## Table of outward shift of the neighbours, maximum shift of a host atom and gap between filled and empty levels, point defects in crystals that contain hydrogen

Scope: 14 point defects in crystals that contain hydrogen. Quantities: outward shift of the neighbours, maximum shift of a host atom and gap between filled and empty levels. All were calculated with PBEsol in VASP.

\begin{tabular}{lrrrrr}
\hline
crystal & crystal structure & defect & mean outward shift of neighbours (Å) & max. shift of a host atom (Å) & gap between filled and empty levels (eV) \\
\hline
KH & rock salt & H vacancy, cell of 31 atoms & 0.097 & 0.097 & 0.594 \\
RbH & rock salt & H vacancy, cell of 31 atoms & 0.107 & 0.107 & 0.348 \\
LiH & rock salt & Li vacancy, cell of 53 atoms & 0.122 & 0.122 & 0.000 \\
AgH & wurtzite & H vacancy, cell of 35 atoms & -0.126 & 0.133 & 0.000 \\
Ba2H3NO6 & P-62m & H vacancy, cell of 23 atoms & 0.155 & 0.155 & 0.374 \\
NaH & rock salt & Na vacancy, cell of 31 atoms & 0.166 & 0.166 & 0.000 \\
BaTlSiH & P3m1 & Ba vacancy, cell of 35 atoms & 0.026 & 0.210 & 0.000 \\
AgHF2 & R-3m & Ag vacancy, cell of 31 atoms & 0.260 & 0.318 & 0.000 \\
NaCaSiHO4 & P2\_1 & Na vacancy, cell of 31 atoms & 0.003 & 0.325 & 0.000 \\
Cs3HF2 & Immm & Cs vacancy (site 2 of 2), cell of 29 atoms & 0.278 & 0.342 & 0.000 \\
LaYH2O4 & Pm & O vacancy (site 1 of 4), cell of 31 atoms & 0.071 & 0.368 & 0.796 \\
CsRbH2 & P4/mmm & Rb vacancy, cell of 31 atoms & 0.156 & 0.376 & 0.000 \\
MnH4Cl2O2 & C2/m & H vacancy, cell of 35 atoms & 0.143 & 0.376 & 0.391 \\
Si3H & – & Si vacancy (site 2 of 3), sheet, cell of 31 atoms & -0.530 & 1.124 & 0.000 \\
\hline
\end{tabular}

No clear link between the outward shift of the neighbours and the gap between filled and empty levels appears in these results.